## Crystals that contain germanium, with calculated volume per atom and formation energy

The table below gives volume per atom and formation energy for 9 crystals that contain germanium, calculated with PBEsol using GPAW 26.7.0. The mean atomic mass in the table is not a result of the calculations. It follows directly from the formula.

```
crystal              volume per atom (Å³)  mean atomic mass (u)  formation energy (eV/atom)
Ge3Sn2Te3Se2 (Cm)                    26.5                  99.6                     -0.2060
SiGe7 (P3m1)                         22.5                  67.1                      0.0154
GeSn2C (I2_12_12_1)                  20.9                  80.5                      0.5412
GeO2 (P6_422)                        16.7                  34.9                     -1.5474
Pt4GePb (P-6m2)                      16.6                 176.7                     -0.0406
TiTaGe (P-62m)                       16.0                 100.5                     -0.5313
CoPtSiGe (P2_1)                      13.7                  88.7                     -0.3592
Ni3IrSi2Ge2 (Pm)                     13.1                  71.2                     -0.4889
ZrGe3O8 (P2/m)                       10.3                  36.4                     -2.1394
```

The volume per atom ranges from 10.3 Å³ for ZrGe3O8 to 26.5 Å³ for Ge3Sn2Te3Se2. Across the table, a higher formation energy tends to go with a larger volume per atom. Compare CoPtSiGe with GeO2. Although CoPtSiGe has the higher formation energy (-0.3592 eV/atom, against -1.5474 eV/atom), its volume per atom of 13.7 Å³ is smaller than the 16.7 Å³ of GeO2.